## Calculated mean nearest-neighbour distance and density of crystals that contain hydrogen

This table gives calculated mean nearest-neighbour distance and density for 10 crystals that contain hydrogen. The calculations used PET-OMat-S and were run in UPET. The mean atomic mass is not a calculated result. It follows from the formula.

```
crystal          mean atomic mass (u)  mean nearest-neighbour distance (Å)  density (g/cm³)
LaCeH4 (R-3m)                   47.18                                2.384            5.460
ZrSbH3 (Cmcm)                   43.20                                1.990            5.961
LaH2F (P6/mmm)                  39.98                                2.374            3.749
Y2H2C (I-4m2)                   38.37                                2.215            2.934
ZrFeH2 (Cmmm)                   37.27                                1.903            6.900
K2PtH6 (Fm-3m)                  31.04                                1.935            3.356
DyH3O3 (P6_3/m)                 30.50                                1.181            5.769
SmH3O3 (P6_3/m)                 28.77                                1.190            5.062
ScCrH2 (Pmmm)                   24.74                                1.813            4.071
AlH3 (R-3c)                      7.50                                1.721            1.426
```

The mean nearest-neighbour distance is largest for LaCeH4 (2.384 Å) and smallest for DyH3O3 (1.181 Å). Ordering the crystals by rising mean atomic mass puts them roughly in order of rising mean nearest-neighbour distance too. DyH3O3 and ScCrH2 are an exception. DyH3O3 has a higher mean atomic mass than ScCrH2 (30.50 u and 24.74 u), but a smaller mean nearest-neighbour distance (1.181 Å and 1.813 Å). The mean atomic mass of K2PtH6 (31.04 u) is close to that of DyH3O3 (30.50 u). Their mean nearest-neighbour distance, however, differs clearly, at 1.935 Å against 1.181 Å.